For each of 13 crystals that contain tantalum, we calculated the mean nearest-neighbour distance and density with PBEsol, using GPAW.

<table>
<tr><th>crystal</th><th>structure</th><th>mean nearest-neighbour distance (Å)</th><th>density (g/cm³)</th></tr>
<tr><td>TaNb</td><td>CsCl type</td><td>2.84</td><td>12.9</td></tr>
<tr><td>ScTaPb2Se6</td><td>Fm-3m</td><td>2.72</td><td>7.1</td></tr>
<tr><td>TaW2Mo3</td><td>Pm</td><td>2.71</td><td>14.7</td></tr>
<tr><td>ZrTaSi</td><td>Pnma</td><td>2.65</td><td>9.5</td></tr>
<tr><td>TaSiGe</td><td>P3_212</td><td>2.61</td><td>10.3</td></tr>
<tr><td>HfTaMoSi6</td><td>P2</td><td>2.56</td><td>8.0</td></tr>
<tr><td>YTaGe2O6</td><td>Fm-3m</td><td>2.17</td><td>6.1</td></tr>
<tr><td>TaAlSe2O2</td><td>Cmmm</td><td>2.15</td><td>7.2</td></tr>
<tr><td>Ta5VC4</td><td>P-3m1</td><td>2.14</td><td>13.2</td></tr>
<tr><td>LuTaGe2O6</td><td>P4/mmm</td><td>2.13</td><td>7.3</td></tr>
<tr><td>TaV3B4</td><td>Cm</td><td>2.03</td><td>8.2</td></tr>
<tr><td>Ta2NbSiC4</td><td>P3m1</td><td>2.00</td><td>8.5</td></tr>
<tr><td>TaMoB4</td><td>Pmmm</td><td>1.97</td><td>10.0</td></tr>
</table>

At the two ends of the mean nearest-neighbour distance range stand TaNb, at the top with 2.84 Å, and TaMoB4, at the bottom with 1.97 Å. No clear relation between density and mean nearest-neighbour distance shows up in this table.